We report here the minimum optical phonon frequency and volume per atom of 8 elemental crystals, each calculated with GFN1-xTB in tblite.

| crystal | min. optical phonon at Γ (cm⁻¹) | volume per atom (Å³) |
|---|---|---|
| Rh (P6_3/mmc) | 64.98 | 14.32 |
| Ru (P6_3/mmc) | 85.71 | 14.10 |
| Ti (hcp) | 151.91 | 18.30 |
| Ru (hcp) | 157.95 | 14.05 |
| C (Cmcm) | 234.45 | 6.02 |
| C (R-3) | 755.24 | 5.41 |
| C (R-3m) | 764.15 | 8.61 |
| C (Ia-3) | 791.18 | 5.40 |

Across the table, minimum optical phonon frequency and volume per atom broadly move in opposite directions. Exceptions do occur. Ti has a higher minimum optical phonon frequency than Rh (151.91 cm⁻¹ against 64.98 cm⁻¹), yet its volume per atom is larger (18.30 Å³ against 14.32 Å³). Averaged over the 4 crystals that contain carbon, the volume per atom is 6.36 Å³. The remaining ones average 15.19 Å³.